Crystals that contain magnesium, calculated minimum direct gaps

The following values of minimum direct gaps were calculated for 13 crystals that contain magnesium with SCAN, using GPAW. All structures were relaxed with PBE before these calculations. Unlike the other columns, the mean atomic mass follows directly from the formula.

```
crystal      structure  mean atomic mass (u)  minimum direct gap (eV)
Mg3ZnO4         P2_1/m                    25                      3.9
MgZnO2             R3m                    30                      2.1
SrMg2P2          P-3m1                    40                      2.7
Mg4TeSeS2         P3m1                    46                      1.9
Mg3CdSe2S2        P3m1                    51                      2.5
Mg2TeS            P3m1                    52                      2.0
MgCd3S4           Amm2                    61                      1.8
MgZnSe2            R3m                    62                      2.0
MgZn2CdSe4       P-42m                    73                      1.7
MgCdSe2            R3m                    74                      1.7
MgHgSe2         P6_3mc                    96                      0.5
MgCd3Te2Se2       P3m1                    97                      0.8
MgCdTe2            R3m                    98                      1.6
```

- Mg3ZnO4 shows the largest minimum direct gap, 3.9 eV, while MgHgSe2 shows the smallest minimum direct gap, 0.5 eV.
- Where the minimum direct gap is larger, the mean atomic mass is usually lower.
- MgCdTe2 and MgHgSe2 run against this tendency: MgCdTe2 has the larger minimum direct gap (1.6 eV against 0.5 eV), yet its mean atomic mass is higher (98 u against 96 u).

The results do not indicate which of these crystals can actually be made. Some of them have so far only been proposed on paper.